We calculated the elastic constant C13, Debye temperature and Young's modulus of 14 crystals of space group P4/mmm that contain molybdenum with MACE-MPA-0, using MACE, and the results are collected in the following table.

```
crystal    C13 (GPa)  elastic Debye temperature (K)  Young's modulus (GPa)
NiMoSi2          207                         432.02                  171.8
WMoSi2Ge2         90                         550.78                  367.1
Ta5Mo3           169                         290.44                  196.8
MoTe3O12          10                         608.22                  242.5
Ti2NiMo           91                         336.47                  115.9
Nb5Mo3           131                         297.37                  131.9
Cr5Mo3           179                         492.75                  278.3
Ta5CoMo4         154                         314.85                  211.2
CoRu2Mo          229                         490.37                  350.8
Al2RhMo          124                         441.21                  197.9
NbVMo2           145                         359.45                  175.1
V5Mo3            164                         357.80                  146.2
Co2AgMo          174                         374.22                  187.1
AlCu2Mo          165                         380.73                  153.7
```

No clear relation between the Debye temperature and the elastic constant C13 is apparent in these data. Separating the 3 crystals that contain cobalt from the others gives mean values of the elastic constant C13 of 186 GPa and 134 GPa, respectively.